The bulk modulus, elastic constant C44 and elastic constant C13 below were calculated for 8 crystals of space group P4/mmm with PET-OMat-S+D3(BJ), using UPET 0.3.1.

```
crystal	bulk modulus (GPa)	C44 (GPa)	C13 (GPa)
ScAl2InN4	208.7	171.1	136
Sc2AlGaN4	209.4	157.7	119
YSc2AlN4	187.4	143.2	101
CsRbCa2I6	17.2	6.0	6
CsRbSn2I6	17.6	3.7	5
YScN2	174.6	137.2	80
BaZr2PbO6	158.0	71.9	86
BaCaZr2O6	157.1	54.9	76
```

Bulk modulus ranges from 17.2 GPa for CsRbCa2I6 to 209.4 GPa for Sc2AlGaN4. Crystals with a higher bulk modulus mostly have a higher elastic constant C44 as well. Compare Sc2AlGaN4 with ScAl2InN4. With 209.4 GPa, Sc2AlGaN4 has the higher bulk modulus (against 208.7 GPa), yet its elastic constant C44 of 157.7 GPa is lower than the 171.1 GPa of ScAl2InN4. Averaged over the 4 crystals that contain scandium, the bulk modulus is 195.0 GPa. Over the remaining crystals it is 87.5 GPa.